Scope: 11 point defects in crystals that contain carbon. Quantities: distance to the site's neighbours and change in volume per atom. Method: PET-OMAD-S, run in UPET.

| crystal | crystal structure | defect | mean distance to neighbours (Å) | change in volume (%) |
|---|---|---|---|---|
| TaNb3C3 | R3m | Mo-doped, +1.5% biaxial strain in the (0001) plane, cell of 28 atoms | 2.129 | −0.40 |
| Si4GeC3 | P-4m2 | N-doped, cell of 32 atoms | 1.944 | −0.36 |
| Ti2CN | C2/m | 12.5% O | 2.187 | 0.23 |
| Si4GeC5 | I-4 | Ga-doped, cell of 40 atoms | 2.015 | 0.26 |
| Nb4AlC3 | P6_3/mmc | 4.17% Hf | 2.201 | 0.44 |
| HfWGeC | R3m | B-doped, cell of 28 atoms | 2.216 | 0.53 |
| TaNbC | P3m1 | 11.1% Hf | 2.229 | 0.73 |
| Si2GeSnC2 | P3m1 | B-doped, cell of 36 atoms | 2.077 | 0.86 |
| ZrVC2 | P4/mmm | P-doped, cell of 32 atoms | 2.394 | 2.63 |
| TaMoCN | P-6m2 | Cl-doped, cell of 32 atoms | 2.638 | 4.85 |
| TaSiC2 | P3m1 | 25% P | 2.285 | 11.83 |

The change in volume per atom is largest for TaSiC2 with 25% P, at 11.83 %, and smallest for Mo-doped TaNb3C3, at −0.40 %. Most crystals with a larger change in volume per atom also show a larger distance to the site's neighbours. B-doped Si2GeSnC2 departs from the tendency relative to Nb4AlC3 with 4.17% Hf: a larger change in volume per atom (0.86 % against 0.44 %) with a smaller distance to the site's neighbours (2.077 Å against 2.201 Å). Another deviation occurs between Ga-doped Si4GeC5 and Mo-doped TaNb3C3. The change in volume per atom is larger for Ga-doped Si4GeC5 (0.26 %) than for Mo-doped TaNb3C3 (−0.40 %), whereas the distance to the site's neighbours is smaller for Ga-doped Si4GeC5 (2.015 Å) than for Mo-doped TaNb3C3 (2.129 Å). The 4 crystals that contain tantalum have a mean change in volume per atom of 4.25 %. The others average 0.66 %.